Below are electron affinity, mean nearest-neighbour distance and band gap of 12 films that contain bromine, calculated with PBE using Quantum ESPRESSO.

```
crystal          crystal structure    film  electron affinity (eV)  mean nearest-neighbour distance (Å)  band gap (eV)
KScBr4(010)                   Cmmm  15.9 Å                   4.401                                2.753           2.26
SrBiBrO2(100)                 Cmcm   5.9 Å                   3.828                                2.419           2.36
CuTe2Br(010)                P2_1/c  12.0 Å                   5.230                                2.508           0.22
CsPbBr3(100)                I4/mcm  16.6 Å                   3.638                                3.089           2.26
ZnHgBiBr(11-20)               P3m1   9.4 Å                   4.172                                2.693           0.49
NaBr(001)                rock salt   9.1 Å                   2.207                                2.981           4.19
Hg2PBr(11-20)                  R3m   6.5 Å                   3.922                                2.471           1.85
Ag2IBr(100)                 P4/nmm   4.3 Å                   3.700                                2.716           1.97
K3BrCl2(001)                  Immm  13.8 Å                   1.454                                3.157           4.19
BaBrCl(100)                 P4/nmm   9.9 Å                   2.037                                3.146           4.71
K2PtBr6(111)                 Fm-3m   6.1 Å                   4.724                                2.709           1.56
WSBr(001)                    F-43m  15.1 Å                   3.987                                2.492           0.58
```

As a rule, the entries with a larger band gap are those with a smaller electron affinity. The trend does not hold for KScBr4(010) and Hg2PBr(11-20). Although the band gap of KScBr4(010) is larger (2.26 eV versus 1.85 eV), its electron affinity is larger (4.401 eV versus 3.922 eV). Likewise, K2PtBr6(111) has a larger band gap than ZnHgBiBr(11-20), 1.56 eV compared with 0.49 eV, while its electron affinity is larger, with 4.724 eV for K2PtBr6(111) and 4.172 eV for ZnHgBiBr(11-20).